We calculated volume per atom and density for 16 crystals that contain germanium with PET-MAD-S 1.6, running UPET 0.3.1. The values follow.

<table>
<tr><th>crystal</th><th>volume per atom (Å³)</th><th>density (g/cm³)</th></tr>
<tr><td>TaGe2 (Fddd)</td><td>15.9</td><td>11.3</td></tr>
<tr><td>TaGe (Cmmm)</td><td>19.1</td><td>11.0</td></tr>
<tr><td>La2Au2GePb (P3m1)</td><td>25.8</td><td>10.2</td></tr>
<tr><td>ThGe2 (I4_1/amd)</td><td>22.5</td><td>9.3</td></tr>
<tr><td>Ti4Co7Ge6 (Im-3m)</td><td>12.9</td><td>7.9</td></tr>
<tr><td>TiRuGe (P4/nmm)</td><td>16.1</td><td>7.6</td></tr>
<tr><td>Ni2SiGe (Pmn2_1)</td><td>12.6</td><td>7.2</td></tr>
<tr><td>Ge3SnO8 (Cmmm)</td><td>10.0</td><td>6.4</td></tr>
<tr><td>In2GeTe4 (I-4m2)</td><td>30.8</td><td>6.3</td></tr>
<tr><td>Ge3Sn (Pmn2_1)</td><td>25.9</td><td>5.4</td></tr>
<tr><td>GeC3 (Imm2)</td><td>8.6</td><td>5.3</td></tr>
<tr><td>Ti2ZnGeO6 (R3)</td><td>11.0</td><td>5.0</td></tr>
<tr><td>MgGeSbAs (P-4)</td><td>27.9</td><td>4.4</td></tr>
<tr><td>Si3Ge5 (R3m)</td><td>21.8</td><td>4.3</td></tr>
<tr><td>Si9GeSn6 (R3m)</td><td>25.5</td><td>4.2</td></tr>
<tr><td>Si2Ge (Imm2)</td><td>21.0</td><td>3.4</td></tr>
</table>

Volume per atom and density show no clear relation in this table. Density in g/cm³ is 1.6605 times the mean atomic mass in u divided by the volume per atom in Å³. Averaged over the 3 crystals that contain titanium, the volume per atom is 13.3 Å³, against 20.6 Å³ for the rest. The volume per atom hardly separates TaGe2 (15.9 Å³) from TiRuGe (16.1 Å³). Their densities, 11.3 g/cm³ and 7.6 g/cm³, are clearly apart. The largest volume per atom is that of In2GeTe4, at 30.8 Å³, and the smallest is that of GeC3, at 8.6 Å³.